**Point defects in crystals that contain barium: computed maximum shift of a host atom and maximum gap near the Fermi level**

Listed here are the maximum shift of a host atom and maximum gap near the Fermi level of 19 point defects in crystals that contain barium. All values were obtained from PBEsol calculations run in Quantum ESPRESSO.

| crystal | crystal structure | defect | max. shift of a host atom (Å) | max. gap near the Fermi level (eV) |
|---|---|---|---|---|
| Ba3Sr5Ti8O24 | P4/mmm | Sr vacancy (site 4 of 4), cell of 39 atoms | 0.09 | 1.9 |
| BaTiO3 | cubic perovskite | Ba vacancy, cell of 34 atoms | 0.08 | 1.8 |
| Ba2ZrPbO6 | Fm-3m | Pb-on-Ba antisite, cell of 40 atoms | 0.01 | 2.3 |
| BaMnO3 | P6_3/mmc | Ba vacancy (site 2 of 2), cell of 39 atoms | 0.26 | 0.2 |
| BaZr2PbO6 | Pmm2 | O vacancy (2-fold site), cell of 29 atoms | 0.58 | 1.5 |
| BaTi2PbO6 | Amm2 | O vacancy (site 2 of 4), cell of 29 atoms | 0.23 | 1.6 |
| BaCl2 | Pnma | Ba vacancy, cell of 23 atoms | 2.15 | 2.5 |
| BaPbF6 | R-3m | F interstitial, +1.6% biaxial strain in the (0001) plane, cell of 25 atoms | 0.63 | 4.2 |
| Ba3Zr2O7 | I4/mmm | O vacancy (site 1 of 3), cell of 23 atoms | 0.13 | 2.4 |
| Ba2HfTiO6 | Amm2 | O interstitial, cell of 31 atoms | 0.74 | 2.4 |
| BaSe | rock salt | O interstitial, cell of 33 atoms | 0.29 | 1.9 |
| BaSr2Ti3O9 | P4/mmm | O interstitial, cell of 31 atoms | 0.49 | 1.5 |
| BaSb2O6 | P-31m | Sb vacancy, cell of 26 atoms | 0.27 | 2.2 |
| BaS | rock salt | O interstitial, cell of 33 atoms | 0.20 | 2.0 |
| BaS3 | P-42_1m | Ba vacancy, cell of 31 atoms | 0.17 | 1.4 |
| Ba3HfTi2O9 | Cmm2 | Cu interstitial, cell of 31 atoms | 0.49 | 1.4 |
| BaZnAsF | P4/nmm | Ba vacancy, cell of 31 atoms | 0.23 | 0.3 |
| Ba2ZrTiO6 | Fm-3m | Ba vacancy, cell of 29 atoms | 0.08 | 2.3 |
| BaCu2Se2 | I4/mmm | Se interstitial, cell of 26 atoms | 1.58 | 0.3 |

The values of maximum gap near the Fermi level show no clear dependence on maximum shift of a host atom here.